# Maximum shift of a host atom and maximum gap near the Fermi level of point defects in crystals that contain antimony

Calculations with r2SCAN in VASP 6.6.1 gave the maximum shift of a host atom and maximum gap near the Fermi level of the 9 point defects in crystals that contain antimony listed here.

```
crystal      crystal structure                                                defect  max. shift of a host atom (Å)  max. gap near the Fermi level (eV)
Mg6SbAs3                    Cm            Mg vacancy (site 1 of 6), cell of 29 atoms                          0.252                                1.14
NaSbO2                    C2/c                           O vacancy, cell of 31 atoms                          0.300                                1.02
Ga6SbAs5                  P31m                     Ga interstitial, cell of 37 atoms                          0.119                                0.51
In4SbP3                  P-43m                    P-on-Sb antisite, cell of 32 atoms                          0.183                                0.43
Al4SbAs2P                 Pmm2                          Sb vacancy, cell of 31 atoms                          0.629                                0.40
Al4GaSb2As3               Imm2                     Al interstitial, cell of 31 atoms                          0.258                                0.39
AlGaIn2Sb4               P-4m2                   Ga-on-In antisite, cell of 32 atoms                          0.131                                0.38
Al2InSbAs2                Imm2  As vacancy (next to 2 Al and 2 In), cell of 29 atoms                          0.905                                0.27
PtSbAs                   P2_13                   Pt-on-As antisite, cell of 48 atoms                          0.142                                0.23
```

No crystal in the table exceeded the As vacancy in Al2InSbAs2 in maximum shift of a host atom, which came to 0.905 Å, and none fell below the Ga interstitial in Ga6SbAs5, at 0.119 Å. Between the maximum shift of a host atom and the maximum gap near the Fermi level, the table revealed no consistent tendency. A mean maximum shift of a host atom of 0.481 Å was found for the 4 crystals that contain aluminium, compared with 0.199 Å for the remainder.